# Computed formation energy and basal-plane product of resistivity and mean free path across crystals that contain carbon

The table lists the formation energy and basal-plane product of resistivity and mean free path of 16 crystals that contain carbon, calculated with PBEsol in Quantum ESPRESSO.

```
crystal,formation energy (eV/atom),basal-plane product of resistivity and mean free path (×10⁻¹⁶ Ω m²)
Ti2CN (R-3m),-1.475,8.412
ZrTaCN (P3m1),-1.200,25.026
Nb2VCN2 (P-6m2),-0.944,10.673
ZrC (rock salt),-0.937,31.525
HfTaC2 (P4/mmm),-0.877,10.137
HfTiCN (P3m1),-0.865,14.233
TiTaC2 (R-3m),-0.860,9.503
Ti3C2 (R-3m),-0.808,14.329
TiNbAsC (R3m),-0.770,19.950
HfTiC (R3m),-0.699,11.553
ZrVC2 (R-3m),-0.635,13.314
TaNbVC2 (R3m),-0.574,13.085
TiVMoC2 (R3m),-0.549,13.662
TaNbMoC2 (R3m),-0.500,9.631
HfWC (P3m1),-0.463,53.482
NbMoSiC (P3m1),-0.256,12.161
```

In this table, the basal-plane product of resistivity and mean free path and the formation energy show no clear relation.